**Lattice parameter c and formation energy across crystals of space group Pmm2 that contain germanium**

We calculate the lattice parameter c and formation energy of 6 crystals of space group Pmm2 that contain germanium with MS2, using VASP, and collect the results in the table below.

```
crystal      c (Å)  formation energy (eV/atom)
Ni2SiGe     4.7464                      −0.281
NbWSiGe     5.5024                      −0.076
Nb2W2Si3Ge  5.4163                      −0.085
Ti2W2Si3Ge  4.7798                      −0.200
TiNbSiGe    4.6341                      −0.413
Ta2W2Si3Ge  5.2237                      −0.035
```

The lattice parameter c mostly increases along with the formation energy: a higher formation energy usually comes with a larger lattice parameter c. The tendency does not hold for Ta2W2Si3Ge and NbWSiGe. With a formation energy of −0.035 eV/atom, Ta2W2Si3Ge exceeds NbWSiGe (−0.076 eV/atom) in this respect, but its lattice parameter c of 5.2237 Å is smaller than that of NbWSiGe, which is 5.5024 Å. With 5.5024 Å, NbWSiGe tops the table in lattice parameter c, and TiNbSiGe comes last with 4.6341 Å.